## Entropy at 298 K and linear thermal expansion coefficient at 300 K for a set of crystals of space group Cmcm

For 8 crystals of space group Cmcm, the entropy at 298 K and linear thermal expansion coefficient at 300 K were calculated with PBEsol using VASP 6.6.1 and are given below.

| crystal | entropy at 298 K (J/(K·mol of atoms)) | linear thermal expansion at 300 K (×10⁻⁶/K) |
|---|---|---|
| KAuSe | 48.9 | 37 |
| BaPb | 55.4 | 16 |
| CaGe | 35.1 | 15 |
| BaSn | 50.1 | 14 |
| CaSO4 | 18.2 | 13 |
| LaPt | 48.7 | 11 |
| ScSi | 23.1 | 9 |
| NiB | 17.2 | 8 |

Values of linear thermal expansion coefficient at 300 K extend from 8 ×10⁻⁶/K, calculated for NiB, up to 37 ×10⁻⁶/K, calculated for KAuSe. Crystals with a larger linear thermal expansion coefficient at 300 K tend to have a higher entropy at 298 K as well. An exception is formed by KAuSe and BaPb: KAuSe has the larger linear thermal expansion coefficient at 300 K (37 ×10⁻⁶/K against 16 ×10⁻⁶/K), yet its entropy at 298 K is lower (48.9 J/(K·mol of atoms) against 55.4 J/(K·mol of atoms)).